### Calculated transverse speed of sound and minimum optical phonon frequency of crystals of space group R3m

The transverse speed of sound and minimum optical phonon frequency of 14 crystals of space group R3m were obtained from PET-OMAD-S calculations performed with UPET 0.3.1 and are collected in the table. Unlike the other quantities, the mean atomic mass follows from the composition alone and was not obtained from the calculations.

| crystal | transverse speed of sound (km/s) | mean atomic mass (u) | min. optical phonon at Γ (cm⁻¹) |
|---|---|---|---|
| GaAlAs2 | 2.865 | 62 | 61 |
| GaIn4SbAs4 | 2.162 | 95 | 30 |
| InB4Sb5 | 1.890 | 77 | 30 |
| Zn7CdTe8 | 1.927 | 99 | 20 |
| Ga3In2Sb5 | 2.002 | 105 | 27 |
| Ti3Ta2Nb2N7 | 3.755 | 56 | 73 |
| HfNbSiC | 2.534 | 78 | 131 |
| InAlN2 | 3.632 | 42 | 133 |
| Ge3Sn2Te2Se3 | 1.786 | 95 | 37 |
| Sc2AlIn2N5 | 4.405 | 42 | 92 |
| Zn5Te3Se2 | 2.084 | 87 | 30 |
| Zn2Hg2Te3Se | 1.535 | 124 | 18 |
| ZrSi4GeN8 | 6.040 | 28 | 127 |
| GePb4TeSe4 | 1.662 | 134 | 27 |

The extremes of the transverse speed of sound are given by ZrSi4GeN8 with 6.040 km/s at the upper end and by Zn2Hg2Te3Se with 1.535 km/s at the lower end. A higher mean atomic mass is, in most cases, accompanied by a lower transverse speed of sound.

GaIn4SbAs4 goes against this: its mean atomic mass is higher than that of InB4Sb5 (95 u against 77 u), yet its transverse speed of sound is higher (2.162 km/s against 1.890 km/s). The 4 crystals that contain nitrogen have a mean transverse speed of sound of 4.458 km/s, while the mean for the others is 2.045 km/s.